The following table gives calculated values of volume per atom and elastic constant C11 for 11 crystals of space group P4/mmm. The calculations were carried out in VASP at the r2SCAN level.

| crystal | volume per atom (Å³) | C11 (GPa) |
|---|---|---|
| LaAu3 | 22.6 | 109.11 |
| MgAl | 18.8 | 111.96 |
| HfTaSi2 | 17.9 | 228.41 |
| CdPd | 17.1 | 175.58 |
| NiPt2Sn | 15.2 | 294.70 |
| Al4Ni3Ag | 12.8 | 203.30 |
| Zr2CO | 12.5 | 397.98 |
| HfNbC2 | 11.9 | 543.90 |
| ZrHfN2 | 11.8 | 486.73 |
| HfCrC2 | 11.0 | 461.96 |
| NiSi | 10.9 | 287.56 |

Crystals with a higher elastic constant C11 tend to have a smaller volume per atom, although the trend is not strict. An exception to the trend appears when HfNbC2 is compared with NiSi. The elastic constant C11 of HfNbC2, 543.90 GPa, is higher than that of NiSi, 287.56 GPa, and still its volume per atom is larger, 11.9 Å³ against 10.9 Å³. The volume per atom of LaAu3, 22.6 Å³, is the largest in the set, whereas that of NiSi, 10.9 Å³, is the smallest.